# Crystals of space group Cm that contain oxygen: band gaps

I ran HSE06@PBE calculations in GPAW on 9 crystals of space group Cm that contain oxygen, and the table below collects their band gaps. The geometries come from an earlier relaxation with PBEsol. Mean atomic masses come from the chemical formulas and are not part of the computed results.

```json
[
  {"crystal": "CdSnO3", "band gap (eV)": 1.650, "mean atomic mass (u)": 55.82},
  {"crystal": "MgCd4O5", "band gap (eV)": 1.423, "mean atomic mass (u)": 55.39},
  {"crystal": "LaSb3O8", "band gap (eV)": 2.588, "mean atomic mass (u)": 52.68},
  {"crystal": "W3GeSn2O15", "band gap (eV)": 4.032, "mean atomic mass (u)": 52.46},
  {"crystal": "Zr5HfN6O3", "band gap (eV)": 2.961, "mean atomic mass (u)": 51.11},
  {"crystal": "WGeO5", "band gap (eV)": 4.016, "mean atomic mass (u)": 48.07},
  {"crystal": "MgZnCd2O4", "band gap (eV)": 1.852, "mean atomic mass (u)": 47.31},
  {"crystal": "ZrHfGe2O8", "band gap (eV)": 5.405, "mean atomic mass (u)": 45.25},
  {"crystal": "Y2SiGeO7", "band gap (eV)": 6.341, "mean atomic mass (u)": 35.50}
]
```

Y2SiGeO7 has the largest band gap here (6.341 eV), while MgCd4O5 has the smallest (1.423 eV). Where the band gap is larger, the mean atomic mass is usually lower. W3GeSn2O15 and MgZnCd2O4 do not fit the tendency. With 4.032 eV against 1.852 eV, W3GeSn2O15 has the larger band gap, while its mean atomic mass of 52.46 u is higher than the 47.31 u of MgZnCd2O4.